## Crystals of two elements: volume per atom and density

Let us work through a set of 7 crystals of two elements. Their volume per atom and density were calculated with SIESTA at the LDA level and are listed below. Note the difference in kind here: the mean atomic mass comes from the formula alone, not from the calculations.

| crystal | structure | volume per atom (Å³) | mean atomic mass (u) | density (g/cm³) |
|---|---|---|---|---|
| Co3S4 | Fd-3m | 13.491 | 43.58 | 5.364 |
| Ta2O5 | Pmmn | 13.450 | 63.13 | 7.794 |
| CoGe | zinc blende | 17.112 | 65.78 | 6.383 |
| WB2 | P6/mmm | 8.565 | 68.49 | 13.278 |
| SnSe | I4/mmm | 26.138 | 98.84 | 6.279 |
| YSb | rock salt | 27.900 | 105.33 | 6.269 |
| CuPt | P4/mmm | 12.945 | 129.31 | 16.589 |

As a rule, a larger volume per atom tends to come with a lower density in this table, though not in every case. Compare SnSe and Co3S4. SnSe has the larger volume per atom, 26.138 Å³ against 13.491 Å³. But its density, 6.279 g/cm³, is higher than the 5.364 g/cm³ of Co3S4.

SnSe takes up more room per atom than Co3S4, yet it is denser. Its atoms are simply heavier on average, 98.84 u compared with 43.58 u. The volume per atom ranges from 8.565 Å³ for WB2 up to 27.900 Å³ for YSb. Keep in mind that LDA tends to give volumes a little too small, which makes the densities a little too high.